## Computed effective hole mass, effective electron mass, band gap and mean nearest-neighbour distance of selected crystals that contain lead

The table below lists the effective hole mass, effective electron mass, band gap and mean nearest-neighbour distance of 9 crystals that contain lead. All values were calculated with PBE in VASP.

| crystal | hole mass (mₑ) | electron mass (mₑ) | band gap (eV) | mean nearest-neighbour distance (Å) |
|---|---|---|---|---|
| Pb2SeS (Fd-3m) | 0.14 | 0.1 | 0.447 | 3.04 |
| MgZnPb2Te4 (Cm) | 0.68 | 0.2 | 1.113 | 2.82 |
| Cs4CaSn2PbBr12 (I4/mmm) | 0.18 | 0.2 | 1.364 | 3.17 |
| La2GePbO6 (I4/m) | 0.99 | 1.3 | 1.641 | 2.07 |
| HfTi2Pb3O9 (P4mm) | 0.59 | 0.9 | 1.772 | 2.04 |
| PbTiO3 (Amm2) | 0.50 | 1.0 | 2.170 | 1.99 |
| Sc2SnPbO6 (R3) | 2.91 | 0.8 | 2.308 | 2.12 |
| Hf2TiSnPb4O12 (Imm2) | 0.63 | 0.3 | 2.407 | 2.10 |
| Ca2PbBr6 (P-3m1) | 0.94 | 0.7 | 3.103 | 3.09 |

The mean nearest-neighbour distance and the effective electron mass tend to move in opposite directions here: a larger mean nearest-neighbour distance usually comes with a smaller effective electron mass. Ca2PbBr6 and MgZnPb2Te4 go against this trend. Ca2PbBr6 has the larger mean nearest-neighbour distance of the two (3.09 Å against 2.82 Å), yet its effective electron mass (0.7 mₑ) is larger than that of MgZnPb2Te4 (0.2 mₑ). Of the crystals in the table, 5 contain oxygen. Their mean effective electron mass is 0.9 mₑ, while the others average 0.3 mₑ.